## Density and volume per atom of crystals that contain indium

The rows hold 12 crystals that contain indium. Their density and volume per atom are calculated values, obtained with PBE in SIESTA 5.4.2. Mean atomic mass comes from the formula alone, not from the calculations.

| crystal | density (g/cm³) | volume per atom (Å³) | mean atomic mass (u) |
|---|---|---|---|
| Al3InN4 (Pmmm) | 5.3 | 9.81 | 31 |
| YGaInN3 (I4mm) | 6.7 | 13.03 | 53 |
| ScInO3 (C2/m) | 5.2 | 13.16 | 42 |
| GaInCdO4 (Imma) | 6.4 | 13.35 | 52 |
| Na2LiInF6 (Fm-3m) | 3.4 | 13.63 | 28 |
| GaIn2N3 (Cmc2_1) | 6.4 | 14.80 | 57 |
| GaIn5N6 (P3m1) | 6.4 | 15.62 | 61 |
| LiInO (P4_222) | 4.3 | 17.53 | 46 |
| InCoAu2Sn2 (Immm) | 10.9 | 20.41 | 134 |
| Al2InP3 (P3m1) | 3.2 | 22.93 | 44 |
| In3Au3Sb2 (Pmm2) | 9.3 | 26.29 | 147 |
| Al2In2SbAsP2 (Pm) | 4.2 | 26.94 | 68 |

The density ranges from 3.2 g/cm³ for Al2InP3 to 10.9 g/cm³ for InCoAu2Sn2. Sort the rows by density, and the mean atomic mass mostly rises along with it. One exception is GaInCdO4. Its density is higher than that of Al2In2SbAsP2, 6.4 g/cm³ against 4.2 g/cm³. Yet its mean atomic mass is lower, 52 u against 68 u. Why is Al2In2SbAsP2 the less dense one? Its atoms occupy more volume, 26.94 Å³ against 13.35 Å³ for GaInCdO4. That outweighs their greater mass, since density is mass over volume. Compare also Al3InN4 and LiInO. Al3InN4 has the higher density: 5.3 g/cm³, while LiInO has 4.3 g/cm³. Its mean atomic mass is nevertheless lower: 31 u, while LiInO has 46 u. Heavier atoms, yet lower density: this holds for LiInO compared with Al3InN4 because its atoms take more room, 17.53 Å³ against 9.81 Å³. Density is mass per atom over volume per atom. Split the table. The 3 crystals that contain aluminium average 4.2 g/cm³ in density, the remaining ones 6.6 g/cm³.

With PBE, expect volumes a little above measured values and densities a little below.